**Results for point defects in crystals that contain titanium: maximum shift of a host atom and defect formation energy**

For this table we calculated the maximum shift of a host atom and defect formation energy of 8 point defects in crystals that contain titanium, using SevenNet-l3i5+D3(BJ) as implemented in SevenNet.

| crystal | crystal structure | defect | max. shift of a host atom (Å) | defect formation energy (eV) |
|---|---|---|---|---|
| TiPtGe | I-4m2 | Ge vacancy, +0.8% biaxial strain in the (001) plane, cell of 23 atoms | 0.07 | 2.8 |
| Li8TiO6 | P6_3cm | O vacancy (next to 6 Li and 1 Ti), cell of 29 atoms | 0.22 | 7.0 |
| ZrTiSe2S2 | P3m1 | Se interstitial, −3% biaxial strain in the (0001) plane, cell of 25 atoms | 0.16 | 0.9 |
| SrTiO3 | cubic perovskite | Ti vacancy, cell of 39 atoms | 0.14 | 14.8 |
| TiO2 | Pbcn | H interstitial, cell of 25 atoms | 0.23 | 0.4 |
| ZrHf2TiO8 | P-42m | O vacancy (4-fold site), cell of 23 atoms | 0.14 | 6.0 |
| BaSrTi2O6 | R3m | O vacancy (5-fold site), cell of 29 atoms | 0.26 | 5.2 |
| Hf3TiSe8 | P2/m | Hf interstitial, cell of 25 atoms | 0.18 | -2.0 |

Among the crystals in the table, the Ti vacancy in SrTiO3 has the highest defect formation energy at 14.8 eV, and the Hf interstitial in Hf3TiSe8 has the lowest at -2.0 eV. In this table, defect formation energy and maximum shift of a host atom do not appear to be related in any clear way. Averaged over the 5 crystals that contain oxygen, the defect formation energy is 6.7 eV. For the remaining crystals it is 0.6 eV.